### Formation energy, Fermi velocity, lattice parameter a and density of states near the Fermi level across crystals of space group P4/mmm that contain carbon

The table below lists the formation energy, Fermi velocity, lattice parameter a and density of states near the Fermi level of 9 crystals of space group P4/mmm that contain carbon, all calculated with PW91 in GPAW 26.7.0.

| crystal | formation energy (eV/atom) | mean Fermi velocity (×10⁵ m/s) | a (Å) | DOS within 0.2 eV of the Fermi level (states/eV per atom) |
|---|---|---|---|---|
| TiVC2 | -0.6801 | 4.2 | 3.009 | 0.44 |
| TaMoC2 | -0.2835 | 6.7 | 3.123 | 0.48 |
| TiTaC2 | -0.8485 | 6.7 | 3.125 | 0.30 |
| TiNbC2 | -0.8069 | 6.1 | 3.125 | 0.33 |
| TaWC2 | -0.2304 | 8.1 | 3.126 | 0.41 |
| TaNbC2 | -0.6620 | 8.4 | 3.167 | 0.34 |
| HfWC2 | -0.4211 | 7.5 | 3.189 | 0.36 |
| HfTaC2 | -0.8508 | 7.8 | 3.229 | 0.27 |
| ZrTaC2 | -0.8287 | 7.4 | 3.241 | 0.29 |

ZrTaC2 has the largest lattice parameter a in the table (3.241 Å), and TiVC2 has the smallest lattice parameter a (3.009 Å). As a rule, a higher density of states near the Fermi level goes along with a smaller lattice parameter a in this table, though it doesn't hold for every pair. One exception is HfWC2 compared with TiTaC2: the density of states near the Fermi level of HfWC2 is higher (0.36 states/eV per atom against 0.30 states/eV per atom), but its lattice parameter a is larger, at 3.189 Å against 3.125 Å. The mean lattice parameter a is 3.086 Å among the 3 crystals that contain titanium and 3.179 Å among the remaining ones.